The values below were calculated, not measured. They cover mean nearest-neighbour distance and surface energy for 7 films with (101) faces that contain ruthenium and were obtained with PET-OMat-S in UPET 0.3.1.

```
crystal,crystal structure,film,mean nearest-neighbour distance (Å),surface energy (J/m²)
NiRuSi4(101),P4/mmm,9.6 Å,2.352,1.14
LaRu2P2(101),I4/mmm,3.8 Å,2.432,1.49
Al5Co4Ru(101),P4/mmm,11.2 Å,2.450,2.60
TiTa2Ru3(101),P4/mmm,11.6 Å,2.621,2.53
BaRu2As2(101),I4/mmm,3.9 Å,2.636,1.16
Nb8Ru(101),I4/mmm,9.2 Å,2.676,2.37
RuSn2(101),I4/mcm,6.4 Å,2.705,0.90
```

The data gave no sign of a clear link between mean nearest-neighbour distance and surface energy. The mean nearest-neighbour distance ranged from 2.352 Å for NiRuSi4(101) to 2.705 Å for RuSn2(101).